Volume per atom, formation energy, density and band gap of crystals that contain chlorine, calculated values

I computed the volume per atom, formation energy, density and band gap for 10 crystals that contain chlorine with r2SCAN+SOC, using the unnamed code, and collect the results in the following table.

\begin{tabular}{lrrrr}
\hline
crystal & volume per atom (Å³) & formation energy (eV/atom) & density (g/cm³) & band gap (eV) \\
\hline
Th2BrN2Cl (P2\_1/m) & 20.549 & -2.36 & 8.181 & 2.919 \\
Th2BrN2Cl (P4mm) & 20.622 & -2.36 & 8.152 & 2.924 \\
ThNCl (P4/nmm) & 19.508 & -2.44 & 7.987 & 2.836 \\
Hf2Pb2P3Cl3 (P-6m2) & 23.082 & -0.70 & 6.983 & 0.000 \\
Zr2Pb2P3Cl3 (P-6m2) & 22.979 & -0.77 & 5.753 & 0.000 \\
Ti2Pb2P3Cl3 (P-6m2) & 21.030 & -0.70 & 5.602 & 0.000 \\
Cs2PtClF5 (I4mm) & 22.091 & -2.25 & 4.939 & 2.631 \\
Cs2PtCl3F3 (Fmm2) & 26.256 & -1.94 & 4.387 & 2.174 \\
Cs2PtCl5F (I4mm) & 29.634 & -1.67 & 4.091 & 2.140 \\
Cs2PtCl6 (Fm-3m) & 30.707 & -1.53 & 4.047 & 2.119 \\
\hline
\end{tabular}

Crystals with a higher formation energy mostly have a smaller band gap. I note an exception in Th2BrN2Cl (P4mm) and ThNCl: Th2BrN2Cl (P4mm) has the higher formation energy (-2.36 eV/atom, against -2.44 eV/atom for ThNCl), while its band gap of 2.924 eV is larger than the 2.836 eV of ThNCl. Averaged over the 3 crystals that contain lead, the formation energy is -0.72 eV/atom. The remaining crystals average -2.08 eV/atom. When I follow one element down its group, the formation energy does not move consistently up or down: Ti2Pb2P3Cl3 -0.70 eV/atom, Zr2Pb2P3Cl3 -0.77 eV/atom, Hf2Pb2P3Cl3 -0.70 eV/atom.